The table below gives volume per atom, density and Fermi velocity for 8 crystals of space group P-6m2, calculated with PBEsol using GPAW.

| crystal | volume per atom (Å³) | density (g/cm³) | mean Fermi velocity (×10⁵ m/s) |
|---|---|---|---|
| SrAlGe | 24.9 | 4.2 | 6.024 |
| LaGaIn | 25.7 | 7.0 | 4.969 |
| TaNbP2 | 15.6 | 9.0 | 3.715 |
| VMoN2 | 9.1 | 8.0 | 3.761 |
| Co3Ru | 11.3 | 10.2 | 3.349 |
| FeCo2Ni | 10.6 | 9.1 | 2.528 |
| TaAlW | 16.6 | 13.1 | 4.895 |
| AlCo3 | 11.2 | 7.6 | 3.077 |

Across the table, a larger volume per atom tends to go with a higher Fermi velocity. Co3Ru and VMoN2 go against this tendency. Co3Ru has the larger volume per atom of the two (11.3 Å³ against 9.1 Å³), yet its Fermi velocity (3.349 ×10⁵ m/s) is lower than that of VMoN2 (3.761 ×10⁵ m/s).